**Results for crystals of space group P3m1 that contain sulfur: band gap and maximum zone-centre phonon frequency without LO shift**

This table holds calculated band gap and maximum zone-centre phonon frequency without LO shift for 13 crystals of space group P3m1 that contain sulfur. The calculations used PBEsol and were run in Quantum ESPRESSO.

```json
[
  {"crystal": "MgBeCdS3", "band gap (eV)": 2.1, "max. phonon at Γ, no LO shift (cm⁻¹)": 591.06},
  {"crystal": "Zn2BeS3", "band gap (eV)": 2.7, "max. phonon at Γ, no LO shift (cm⁻¹)": 588.96},
  {"crystal": "Zn2BeSeS2", "band gap (eV)": 1.9, "max. phonon at Γ, no LO shift (cm⁻¹)": 582.63},
  {"crystal": "MgZn3S4", "band gap (eV)": 2.2, "max. phonon at Γ, no LO shift (cm⁻¹)": 388.76},
  {"crystal": "MgZn3TeS3", "band gap (eV)": 0.3, "max. phonon at Γ, no LO shift (cm⁻¹)": 361.97},
  {"crystal": "MgCdHgS3", "band gap (eV)": 0.7, "max. phonon at Γ, no LO shift (cm⁻¹)": 344.92},
  {"crystal": "Zn2HgS3", "band gap (eV)": 0.6, "max. phonon at Γ, no LO shift (cm⁻¹)": 336.43},
  {"crystal": "Zn6Te3Se2S", "band gap (eV)": 0.4, "max. phonon at Γ, no LO shift (cm⁻¹)": 309.60},
  {"crystal": "ZnPbSeS", "band gap (eV)": 0.6, "max. phonon at Γ, no LO shift (cm⁻¹)": 288.67},
  {"crystal": "LaYS3", "band gap (eV)": 2.0, "max. phonon at Γ, no LO shift (cm⁻¹)": 287.85},
  {"crystal": "Cd4TeSe2S", "band gap (eV)": 0.0, "max. phonon at Γ, no LO shift (cm⁻¹)": 267.51},
  {"crystal": "Hg3TeS2", "band gap (eV)": 0.0, "max. phonon at Γ, no LO shift (cm⁻¹)": 266.98},
  {"crystal": "Cd3TeSeS", "band gap (eV)": 0.0, "max. phonon at Γ, no LO shift (cm⁻¹)": 262.80}
]
```

The band gap and the maximum zone-centre phonon frequency without LO shift tend to move together in this set: crystals with a larger band gap usually have a higher maximum zone-centre phonon frequency without LO shift. The tendency does not hold for LaYS3 and MgZn3TeS3. With 2.0 eV against 0.3 eV, LaYS3 has the larger band gap, but its maximum zone-centre phonon frequency without LO shift, 287.85 cm⁻¹, is lower than that of MgZn3TeS3, 361.97 cm⁻¹.

Of the crystals in the table, MgBeCdS3 has the highest maximum zone-centre phonon frequency without LO shift, at 591.06 cm⁻¹, and Cd3TeSeS has the lowest maximum zone-centre phonon frequency without LO shift, at 262.80 cm⁻¹. For the crystals that contain beryllium, 3 in all, the mean maximum zone-centre phonon frequency without LO shift comes to 587.55 cm⁻¹, against 311.55 cm⁻¹ for the remaining ones.